The values in the table are computed ones: the minimum direct gap, ionisation energy and electron affinity of 9 films that contain phosphorus, from AM05 runs in SIESTA. Before these calculations, the structures had already been relaxed with r2SCAN.

```
crystal	crystal structure	film	minimum direct gap (eV)	ionisation energy (eV)	electron affinity (eV)
Ca2PI(11-20)	R-3m	4.3 Å	2.2	3.5	1.4
BaZn2P2(100)	I4/mmm	4.0 Å	1.2	3.3	2.1
Ga2InP3(10-10)	P6_3mc	3.4 Å	2.0	5.2	3.2
Al4GaAsP4(11-20)	R3m	7.8 Å	1.5	5.4	4.1
Al2InPN2(11-20)	P3m1	5.2 Å	0.8	4.9	4.3
ZnSiAsP(010)	Cc	7.7 Å	0.9	5.2	4.4
OsP2(010)	Pnnm	11.8 Å	0.6	5.2	4.7
AlGa4P5(11-20)	R3m	5.8 Å	0.5	5.4	4.9
BP(110)	zinc blende	20.8 Å	1.3	5.4	5.1
```

There is a tendency in the table: a larger electron affinity mostly comes with a smaller minimum direct gap. The tendency does not hold for BP(110) and Al2InPN2(11-20). The electron affinity of BP(110) is larger, 5.1 eV compared with 4.3 eV, but its minimum direct gap, 1.3 eV, is larger than that of Al2InPN2(11-20), 0.8 eV. We see the same kind of deviation for Al4GaAsP4(11-20) relative to BaZn2P2(100). Its electron affinity is larger (4.1 eV, compared with 2.1 eV for BaZn2P2(100)), and still its minimum direct gap is larger, at 1.5 eV as opposed to 1.2 eV. Ca2PI(11-20) has the largest minimum direct gap in the table, at 2.2 eV, and AlGa4P5(11-20) has the smallest minimum direct gap, at 0.5 eV.